We calculate the volume per atom, band gap and formation energy of 20 crystals of space group Imm2 that contain oxygen with PBE, using VASP, and collect the values in the table below. As PBE usually overestimates volumes slightly, the densities it gives are a little low. These results say nothing about whether each crystal can actually be synthesised. Some exist only as computed structures.

```
crystal        volume per atom (Å³)  band gap (eV)  formation energy (eV/atom)
LaLuAl2O6                     10.68          4.497                       −3.30
ZrTi2GeO8                     11.08          1.482                       −2.73
LaAl2BiO6                     11.16          2.962                       −2.69
Ti2NbSnO8                     11.58          0.000                       −2.56
Ca3ZnO4                       15.62          2.135                       −2.47
Na2La2SeO3                    22.07          2.400                       −2.37
BaMgMnO3                      13.85          1.036                       −2.23
Hf2TiSnPb4O12                 14.11          2.407                       −2.22
Ta2Sn2Pb4O13                  14.72          1.500                       −1.96
ZnAl2In2CdO8                  12.07          1.638                       −1.95
ScPb2SbO6                     14.02          2.802                       −1.87
SrCaRu2O6                     12.11          0.000                       −1.81
MgCdSn2O4                     18.24          1.210                       −1.39
BaRu2PbO6                     13.03          0.000                       −1.35
Zn6SnO7                       13.25          0.000                       −1.33
BeCo2O3                        9.73          0.000                       −1.31
Rb2La2Sb2O                    33.15          0.000                       −1.18
MgCu2O3                       11.87          0.000                       −1.13
Zn2CuO3                       12.24          0.000                       −1.05
KNa2AuO2                      21.15          0.228                       −0.82
```

The mean band gap is 3.032 eV among the 3 crystals that contain aluminium and 0.894 eV among the others. On the whole, the formation energy falls as the band gap rises, with some exceptions. Compared with Ti2NbSnO8, ScPb2SbO6 has a larger band gap, 2.802 eV against 0.000 eV, but a formation energy that is higher, −1.87 eV/atom against −2.56 eV/atom.